## Density of states near the Fermi level, surface energy, band gap and work function of films with (11-20) faces from calculation

Below are the calculated density of states near the Fermi level, surface energy, band gap and work function of 21 films with (11-20) faces. All values come from r2SCAN calculations in VASP 6.6.1.

```
crystal           crystal structure    film  DOS within 0.2 eV of the Fermi level (states/eV per atom)  surface energy (J/m²)  band gap (eV)  work function (eV)
Si5C3(11-20)                   P3m1   4.8 Å                                                      0.105                   1.60           0.00                4.66
Si6GeC(11-20)                   R3m   7.4 Å                                                      0.190                   1.37           0.00                5.06
TaSiC2(11-20)                   R3m   4.8 Å                                                      0.247                   2.04           0.00                4.43
PdTeSe(11-20)                  P3m1   9.8 Å                                                      0.252                   0.60           0.00                4.68
NaMoO2(11-20)                  R-3m   8.5 Å                                                      0.347                   1.22           0.00                2.31
WSiC2(11-20)                    R3m   9.3 Å                                                      0.364                   2.06           0.00                4.56
ZrTiC2(11-20)                  R-3m   8.0 Å                                                      0.372                   3.49           0.00                3.69
Sb3Te2(11-20)                  R-3m  10.5 Å                                                      0.384                   0.44           0.00                4.79
CaSi2(11-20)                   R-3m   5.7 Å                                                      0.395                   1.11           0.00                2.60
HfB2(11-20)                  P6/mmm   7.8 Å                                                      0.399                   3.76           0.00                4.30
Ta2CN(11-20)                   P3m1   9.7 Å                                                      0.408                   1.61           0.00                3.86
Zr3NbC2N2(11-20)               R-3m   4.8 Å                                                      0.414                   3.22           0.00                3.06
YNbN2(11-20)               P6_3/mmc   4.7 Å                                                      0.426                   2.41           0.00                3.13
WN(11-20)                   WC type   8.5 Å                                                      0.456                   1.83           0.00                4.49
TaMoCN(11-20)                 P-6m2   7.3 Å                                                      0.462                   2.69           0.00                3.93
Co2NiSi6(11-20)               P-3m1   3.8 Å                                                      0.475                   1.72           0.00                4.78
VGe2Sb(11-20)                   R3m   5.5 Å                                                      0.484                   0.57           0.00                4.25
Sc4GaPt3(11-20)                R-3m   6.9 Å                                                      0.607                   1.25           0.00                3.71
Ti2GaC(11-20)              P6_3/mmc   6.1 Å                                                      0.688                   2.45           0.00                3.15
ThPb(11-20)                    R-3m   8.7 Å                                                      0.706                   0.92           0.00                3.17
ThAl2(11-20)                 P6/mmm   6.6 Å                                                      0.935                   1.57           0.00                4.12
```

The surface energy does not follow the work function in any clear way here. For YNbN2(11-20) and ThPb(11-20), the work function is 3.13 eV and 3.17 eV, nearly the same, whereas the surface energy is 2.41 J/m² and 0.92 J/m². Of the crystals listed, HfB2(11-20) has the highest surface energy (3.76 J/m²) and Sb3Te2(11-20) the lowest (0.44 J/m²). Of the crystals in the table, 9 contain carbon. Their mean surface energy is 2.28 J/m², while the others average 1.45 J/m².